Computed density and mean nearest-neighbour distance for crystals of space group Cmm2

I ran LDA calculations in Quantum ESPRESSO 7.5 for 16 crystals of space group Cmm2, and the table below gives the density and mean nearest-neighbour distance that came out of them.

```
crystal,density (g/cm³),mean nearest-neighbour distance (Å)
TaNbMo2O8,7.433,1.97
Y3In5N8,7.692,2.31
TiTa2NbO8,7.916,1.95
NbIrRu2O8,8.087,1.94
CaZrCo5Ni5,8.103,2.38
Nb4CN3,8.332,2.20
Ta2NbMoO8,8.401,1.98
Ta2NbRuO8,8.559,1.97
HfTa2NbO8,9.139,1.99
CaHfCo5Ni5,9.143,2.38
CaTaCo5Ni5,9.358,2.36
NbMo,9.817,2.70
Al7CoCu4Ir4,10.325,2.51
TiTaNbMo3,10.779,2.68
TaNbWMo3,13.127,2.71
TiTaWMo,13.541,2.67
```

The mean nearest-neighbour distance follows the density fairly well, in the sense that crystals whose density is higher mostly have a larger mean nearest-neighbour distance too. Ta2NbRuO8 and Y3In5N8 go against the trend. With a density of 8.559 g/cm³, Ta2NbRuO8 lies above Y3In5N8 at 7.692 g/cm³, while its mean nearest-neighbour distance is smaller, at 1.97 Å against 2.31 Å. The highest density belongs to TiTaWMo and the lowest density belongs to TaNbMo2O8, with values of 13.541 g/cm³ and 7.433 g/cm³. Averaged over the 6 crystals that contain molybdenum, the density is 10.516 g/cm³, compared with 8.665 g/cm³ for the rest.